**Defect formation energy and outward shift of the neighbours of point defects in crystals that contain oxygen**

The table gives defect formation energy and outward shift of the neighbours for 8 point defects in crystals that contain oxygen, calculated with SevenNet-l3i5+D3(BJ) in SevenNet 0.13.0.

<table>
<tr><th>crystal</th><th>crystal structure</th><th>defect</th><th>defect formation energy (eV)</th><th>mean outward shift of neighbours (Å)</th></tr>
<tr><td>AlGaO3</td><td>R-3</td><td>Al-on-Ga antisite, cell of 40 atoms</td><td>-2.914</td><td>-0.056</td></tr>
<tr><td>MgSn3O4</td><td>Pmm2</td><td>Mg-on-Sn antisite (site 2 of 2), cell of 32 atoms</td><td>-1.871</td><td>0.066</td></tr>
<tr><td>ScInAu2O4</td><td>P-3m1</td><td>O vacancy (next to 1 Au and 3 Sc), cell of 31 atoms</td><td>3.833</td><td>-0.162</td></tr>
<tr><td>K2TaNbO6</td><td>P4/mmm</td><td>K vacancy, cell of 29 atoms</td><td>4.561</td><td>0.024</td></tr>
<tr><td>TiO2</td><td>P4_2/mnm</td><td>Ti vacancy, cell of 23 atoms</td><td>5.546</td><td>0.098</td></tr>
<tr><td>MgZnO2</td><td>P-4m2</td><td>Zn vacancy, cell of 31 atoms</td><td>5.862</td><td>0.194</td></tr>
<tr><td>SrTiO3</td><td>cubic perovskite</td><td>Sr vacancy, cell of 39 atoms</td><td>8.839</td><td>0.079</td></tr>
<tr><td>Al2O3</td><td>R-3</td><td>Al vacancy (site 2 of 3), cell of 39 atoms</td><td>12.180</td><td>0.094</td></tr>
</table>

Crystals with a larger outward shift of the neighbours mostly have a higher defect formation energy as well. The Ti vacancy in TiO2 and the Sr vacancy in SrTiO3 go against this tendency. The outward shift of the neighbours of the Ti vacancy in TiO2 is 0.098 Å and that of the Sr vacancy in SrTiO3 is 0.079 Å, but the defect formation energy of the Ti vacancy in TiO2, 5.546 eV, is lower than that of the Sr vacancy in SrTiO3, 8.839 eV. The defect formation energy is highest for the Al vacancy in Al2O3 and lowest for the Al-on-Ga antisite in AlGaO3.

The defects carry no charge, and their energies assume exchange of atoms with the pure elements.